**Crystals of space group Pmm2 compared by density of states near the Fermi level and volume per atom**

The table lists the density of states near the Fermi level and volume per atom of 11 crystals of space group Pmm2, all calculated with PBE+D3(BJ) in VASP.

| crystal | DOS within 0.2 eV of the Fermi level (states/eV per atom) | volume per atom (Å³) |
|---|---|---|
| VSnPbC | 0.67 | 21.3 |
| ScAgSeO | 0.23 | 25.9 |
| ZrMoPBr | 0.49 | 18.5 |
| Ga2B2SbN3 | 0.13 | 12.2 |
| AlAgSeO | 0.13 | 23.8 |
| Al4As2PN | 0.20 | 19.9 |
| Fe4Te3S | 0.68 | 19.2 |
| Cu3BiP | 0.36 | 17.5 |
| HfSnPbC | 0.47 | 23.2 |
| InB3SbN3 | 0.19 | 19.5 |
| TaVS5 | 0.27 | 23.8 |

Across the table, the density of states near the Fermi level and the volume per atom vary without a clear pattern between them. Splitting the table, we find a mean density of states near the Fermi level of 0.17 states/eV per atom among the 3 crystals that contain nitrogen and 0.41 states/eV per atom among the remaining ones.